This table gives the shear modulus, minimum direct gap and longitudinal speed of sound of 10 crystals that contain aluminium. Every value was computed with r2SCAN+D3(BJ) using VASP 6.6.1.

```
crystal,structure,shear modulus (GPa),minimum direct gap (eV),longitudinal speed of sound (km/s)
Al3BSb2As2,Amm2,45,0.21,5.52
AlGaInSb3,P3m1,27,0.25,4.09
AlGaIn2Sb4,Pmm2,27,0.54,4.05
Al3InSb2As2,Amm2,34,0.70,4.89
Al3GaSb2As2,Amm2,39,0.83,5.16
InAlSb2,P3m1,27,0.93,4.16
Al3Sb2P,Imm2,38,1.12,5.56
Al4Sb3P,P-43m,36,1.23,5.37
AlAs,zinc blende,46,2.75,6.10
AlP,zinc blende,52,4.05,8.28
```

- Mean shear modulus: 29 GPa for the 4 crystals that contain indium, 43 GPa for the others.
- Shear modulus and longitudinal speed of sound tend to rise together here: where the shear modulus is higher, the longitudinal speed of sound is usually higher too.
- Al3BSb2As2 and Al3Sb2P run against this tendency: Al3BSb2As2 has the higher shear modulus of the two (45 GPa against 38 GPa), yet its longitudinal speed of sound is lower (5.52 km/s against 5.56 km/s).